For 9 point defects in crystals that contain rhenium, the maximum shift of a host atom and outward shift of the neighbours were calculated in VASP 6.6.1 at the PBEsol level and are listed below.

```
crystal    crystal structure                                             defect  max. shift of a host atom (Å)  mean outward shift of neighbours (Å)
Re3MoO12              P4/mmm  Mo-on-Re antisite (site 2 of 2), cell of 32 atoms                            0.0                                 0.013
ReTcO6                P4/mmm                Re-on-Tc antisite, cell of 32 atoms                            0.0                                 0.002
ReB2                P6_3/mmc                       Re vacancy, cell of 23 atoms                            0.0                                -0.022
Re7B3                 P6_3mc                        B vacancy, cell of 39 atoms                            0.1                                -0.042
AlRe2B2                 Cmmm                       Al vacancy, cell of 24 atoms                            0.1                                -0.013
Ba2ReWO6               Fm-3m                       Ba vacancy, cell of 29 atoms                            0.1                                 0.011
Li2IrReO6                 R3  Ir-on-Li antisite (site 1 of 2), cell of 40 atoms                            0.1                                -0.044
TaReTe2S2               Imm2                 S-on-Re antisite, cell of 24 atoms                            0.3                                -0.142
AgReO4                I4_1/a                        O vacancy, cell of 23 atoms                            1.5                                -0.044
```

The largest outward shift of the neighbours in the table belongs to the Mo-on-Re antisite in Re3MoO12 (0.013 Å), the smallest to the S-on-Re antisite in TaReTe2S2 (-0.142 Å). As a general tendency, a larger maximum shift of a host atom goes with a smaller outward shift of the neighbours in this table. Against the tendency, the Ba vacancy in Ba2ReWO6 shows a larger maximum shift of a host atom than the Re vacancy in ReB2 (0.1 Å vs. 0.0 Å), while its outward shift of the neighbours is larger (0.011 Å vs. -0.022 Å). For the 5 entries that contain oxygen, the mean outward shift of the neighbours comes to -0.012 Å. For the rest it is -0.055 Å.